# Point defects in crystals that contain arsenic compared by distance to the site's neighbours, substitution energy and change in volume per atom

None of the values in this table are measured. The distance to the site's neighbours, substitution energy and change in volume per atom of these 11 point defects in crystals that contain arsenic come from MACE-MPA-0+D3(BJ) calculations carried out in MACE.

```
crystal       crystal structure                                                                defect  mean distance to neighbours (Å)  substitution energy (eV)  change in volume (%)
K2NaGaAs2                  C2/c                                            Pb-doped, cell of 24 atoms                            2.824                     1.146                  3.83
TaAs                     I4_1md                                            Sb-doped, cell of 36 atoms                            2.696                     1.611                  1.13
Ga3InSb2As2                P3m1  Mg-doped, +1.6% biaxial strain in the (0001) plane, cell of 32 atoms                            2.691                    -0.442                  0.10
Al3Ga3Sb4As2                 Cm                                            Sn-doped, cell of 24 atoms                            2.626                     0.700                  0.22
Nb4As3P                      C2                                            Mo-doped, cell of 32 atoms                            2.542                     1.036                 -0.49
AlGa5As2N4                 P3m1                                            Se-doped, cell of 36 atoms                            2.478                     0.445                  4.72
PtAs2                      Pa-3                                            Ir-doped, cell of 24 atoms                            2.461                     0.517                 -0.59
AlGaIn2As4                  R3m                                            Si-doped, cell of 32 atoms                            2.443                     1.070                 -0.61
AlGa2As3                   Imm2                                            Ge-doped, cell of 30 atoms                            2.436                     1.172                  0.44
Ga3AlAs4                     Pm                                            Si-doped, cell of 32 atoms                            2.394                     0.567                 -1.09
Al2Ga3As5                   R3m                                            Fe-doped, cell of 30 atoms                            2.374                     1.466                 -0.83
```

On the whole, change in volume per atom and distance to the site's neighbours move in the same direction here. Crystals with a larger change in volume per atom mostly show a larger distance to the site's neighbours. The tendency does not hold everywhere. Take Se-doped AlGa5As2N4 and Mg-doped Ga3InSb2As2: Se-doped AlGa5As2N4 has the larger change in volume per atom, 4.72 % against 0.10 %, but its distance to the site's neighbours of 2.478 Å is smaller than the 2.691 Å of Mg-doped Ga3InSb2As2. The largest distance to the site's neighbours in the table belongs to Pb-doped K2NaGaAs2, at 2.824 Å, and the smallest to Fe-doped Al2Ga3As5, at 2.374 Å.